### Band gaps computed for crystals of space group R3m that contain phosphorus

The following table gives calculated band gaps for 10 crystals of space group R3m that contain phosphorus. The calculations used PBEsol and were carried out with SIESTA. The geometries used here were obtained from an earlier relaxation with PBE. Mean atomic masses are included for reference. They follow from the formula of each crystal.

```
crystal	band gap (eV)	mean atomic mass (u)
In5SbAsP3	0.000	86.37
Al3Ga2AsP4	1.404	41.92
Al5P3N2	0.000	25.58
Al5As4P	1.356	46.56
AlB4P5	0.000	22.51
GaInP2	0.555	61.62
Al3GaAs3P	1.282	50.80
AlIn4P5	0.806	64.11
GaInSbP	0.000	84.32
Cr3PO7	0.000	27.18
```

Separating the 4 crystals that contain arsenic from the others gives mean values of the band gap of 1.010 eV and 0.227 eV, respectively. The mean atomic mass does not follow the band gap in any evident way within this set.